Listed below are the density, volume per atom and band gap of 15 crystals of space group Cm. The numbers come from calculations with r2SCAN as the method and the unnamed code as the code. The mean atomic mass in the table is not a calculated result but follows directly from the formula.

```
crystal     density (g/cm³)  volume per atom (Å³)  band gap (eV)  mean atomic mass (u)
Ta3W3C5                15.4                 11.35            0.0                 104.9
AlGaIn2Sb4              5.3                 32.02            0.4                 101.7
TaSiGe                 10.2                 15.29            0.0                  93.9
Ge2SnTe2S               5.5                 27.65            0.6                  91.9
GaIn4As5                5.5                 27.27            0.2                  90.4
Ta5VN6                 13.0                 11.04            0.0                  86.6
Zn2Cd4Se5S              5.3                 26.15            1.3                  83.9
Zr2HfTiN4               8.5                 11.37            0.0                  58.1
AlGaIn4N6               6.4                 13.87            0.8                  53.3
Co5Pd3Si8               6.9                 12.70            0.0                  52.4
Mg2ZnCd3O6              5.4                 13.93            0.8                  45.6
TaNbGa2O8               6.0                 12.43            4.2                  45.1
Si6GeSn                 3.4                 21.98            0.6                  45.0
LuAlGa2O6               6.2                 11.77            3.1                  43.7
ScAlInBP4               3.5                 18.85            0.2                  40.2
```

No crystal here exceeds Ta3W3C5 in density, which reaches 15.4 g/cm³, and none falls below Si6GeSn, which comes to 3.4 g/cm³. In most pairs of crystals, the one with the larger volume per atom has the lower density. The tendency does not hold for TaSiGe compared with TaNbGa2O8. With 15.29 Å³ its volume per atom is larger than the 12.43 Å³ of TaNbGa2O8, while its density of 10.2 g/cm³ is higher than 6.0 g/cm³. Density is the mean atomic mass divided by the volume per atom. For TaSiGe the larger volume is outweighed by the heavier atoms, 93.9 u compared with 45.1 u for TaNbGa2O8, so TaSiGe ends up denser. For the 4 crystals that contain tantalum, the density averages 11.2 g/cm³. The others average 5.6 g/cm³. Ta3W3C5 and Zr2HfTiN4 sit almost level in volume per atom (11.35 Å³ and 11.37 Å³), while their density values, 15.4 g/cm³ and 8.5 g/cm³, are well apart.